Mean nearest-neighbour distance, net spin moment per atom and surface energy for a set of films that contain platinum

The table below lists the mean nearest-neighbour distance, net spin moment per atom and surface energy of 7 films that contain platinum, all calculated with PBE in the unnamed plane-wave code.

```
crystal          crystal structure   film  mean nearest-neighbour distance (Å)  net moment per atom (μB)  surface energy (J/m²)
FeNi4Pt2(11-20)               R-3m  5.3 Å                               2.4505                       0.9                   1.95
Ni3Pt(111)              Cu3Au type  8.4 Å                               2.5424                       0.7                   1.76
Fe2CoPt(010)                  Immm  8.5 Å                               2.4765                       2.0                   1.92
TiAl2CoPt2(010)               Amm2  7.8 Å                               2.4849                       0.1                   1.71
MnPt3(111)              Cu3Au type  4.5 Å                               2.7310                       1.2                   1.64
MnPtTe2(10-10)               P-3m1  3.7 Å                               2.7531                       1.2                   0.24
FeHgPt2(110)                P4/mmm  8.1 Å                               2.6648                       0.9                   1.28
```

Of the crystals in the table, Fe2CoPt(010) has the largest net spin moment per atom, at 2.0 μB, and TiAl2CoPt2(010) has the smallest, at 0.1 μB. For these crystals, the mean nearest-neighbour distance and the net spin moment per atom do not appear to be related in any clear way.